The table lists the densities of states near the Fermi level of 10 crystals of space group Cm, calculated with PBE in CP2K 2026.2. The crystal structures had been relaxed with LDA before these calculations. Unlike the other values, the mean atomic mass comes directly from the formula.

| crystal | DOS within 0.2 eV of the Fermi level (states/eV per atom) | mean atomic mass (u) |
|---|---|---|
| Pt5Mo | 0.97 | 178.6 |
| FeCoNi2 | 0.82 | 58.0 |
| Ti3Cr3S | 0.74 | 47.4 |
| TaNb3C2N2 | 0.42 | 64.0 |
| Ni3Sn2Sb2 | 0.41 | 93.9 |
| WMoC2S2 | 0.35 | 61.3 |
| ZrHf2TiN4 | 0.35 | 69.0 |
| Ta2Nb4C3 | 0.34 | 85.5 |
| Pt3Se4S2 | 0.16 | 107.2 |
| NbWCN | 0.13 | 75.7 |

Pt5Mo and NbWCN mark the two ends of the range in density of states near the Fermi level, with 0.97 states/eV per atom and 0.13 states/eV per atom. Across these crystals, the mean atomic mass varies without a clear dependence on the density of states near the Fermi level.